**Crystals that contain oxygen: computed minimum direct gaps**

The table lists the minimum direct gaps of 13 crystals that contain oxygen, which we calculate with PBEsol in VASP. A relaxation with PBE precedes these calculations and fixes the structures. The column for the mean atomic mass follows from each formula and needs no calculation.

| crystal | structure | mean atomic mass (u) | minimum direct gap (eV) |
|---|---|---|---|
| WO3 | P4/ncc | 57.96 | 0.70 |
| GaInCu2O4 | P-6m2 | 46.95 | 0.73 |
| CaMg2HgO4 | R3m | 44.16 | 1.30 |
| NbBrO2 | P4/mmm | 51.20 | 1.45 |
| SrCu2O2 | I4_1/amd | 49.34 | 1.69 |
| SnSiO4 | P-42_1m | 35.13 | 1.71 |
| SnO2 | P3_221 | 50.24 | 1.88 |
| Zr2SiPbO8 | I-4 | 45.48 | 2.04 |
| Hf3TiO8 | P-4m2 | 59.28 | 2.22 |
| PbZrO3 | P4mm | 69.28 | 2.59 |
| NbAsO4 | Pnna | 38.64 | 2.73 |
| ZrHfO4 | Cmmm | 55.62 | 3.58 |
| Zr3HfO8 | C222 | 48.35 | 3.96 |

The minimum direct gap spans from 0.70 eV for WO3 to 3.96 eV for Zr3HfO8. In this table the minimum direct gap and the mean atomic mass show no clear relation.